# Point defects in crystals that contain aluminium: gap between filled and empty levels and maximum atomic spin moment

For 6 point defects in crystals that contain aluminium, the gap between filled and empty levels and maximum atomic spin moment given here were calculated with PBE+D3, using CP2K. The calculations start from structures that had already been relaxed at the r2SCAN level.

| crystal | crystal structure | defect | gap between filled and empty levels (eV) | max. spin moment of an atom (μB) |
|---|---|---|---|---|
| GaAlP2 | R3m | S-doped, cell of 28 atoms | 0.00 | 0.52 |
| Al2GaBAs4 | Pm | As vacancy (site 2 of 4), cell of 31 atoms | 0.00 | 0.58 |
| Al2O3 | R-3c | Al vacancy, cell of 39 atoms | 0.03 | 0.59 |
| AlHO2 | Pa-3 | N-doped, cell of 32 atoms | 1.36 | 0.84 |
| Al5InN6 | Cm | Mg-doped, cell of 36 atoms | 0.00 | 0.17 |
| K2Al2Sb2O7 | P-3m1 | Si-doped, cell of 26 atoms | 1.52 | 0.99 |

The largest maximum atomic spin moment in the table belongs to Si-doped K2Al2Sb2O7 (0.99 μB), the smallest to Mg-doped Al5InN6 (0.17 μB). For most pairs of crystals in the table, the one with the larger gap between filled and empty levels also has the larger maximum atomic spin moment. A mean maximum atomic spin moment of 0.81 μB is found for the 3 entries that contain oxygen, compared with 0.42 μB for the rest of the table.